**Computed distance to the site's neighbours and change in volume per atom for point defects in crystals that contain oxygen**

The distance to the site's neighbours and change in volume per atom reported here for 11 point defects in crystals that contain oxygen are calculated values. They were obtained with SevenNet, using SevenNet-0+D3(BJ).

| crystal | crystal structure | defect | mean distance to neighbours (Å) | change in volume (%) |
|---|---|---|---|---|
| ZrTiPb2O6 | Pmm2 | 16.7% P | 2.6830 | 16.7 |
| NaYC2O6 | C2 | Ga-doped, cell of 30 atoms | 1.7765 | 5.6 |
| HfSiO4 | F-43m | Ge-doped, cell of 24 atoms | 1.7382 | 2.4 |
| AlBiO3 | R3c | Ti-doped, cell of 40 atoms | 1.9732 | 2.4 |
| NaH3SO5 | Cc | 10% N | 1.0367 | 1.4 |
| HfO2 | P2_1/c | 25% Zr | 2.1703 | 1.2 |
| YAsO4 | I4_1/a | Ca-doped, cell of 24 atoms | 2.4199 | 1.0 |
| MgZn2CdO4 | Pm | 12.5% Cu | 2.0426 | -0.2 |
| TiO2 | I4_1/amd | Al-doped, +2.4% biaxial strain in the (001) plane, cell of 24 atoms | 1.7753 | -0.5 |
| CrO3 | Ama2 | 4.17% N | 1.5515 | -0.9 |
| Zr2HfTiO8 | P-42m | V-doped, cell of 24 atoms | 2.1691 | -2.2 |

A systematic dependence of the change in volume per atom on the distance to the site's neighbours cannot be identified from these data.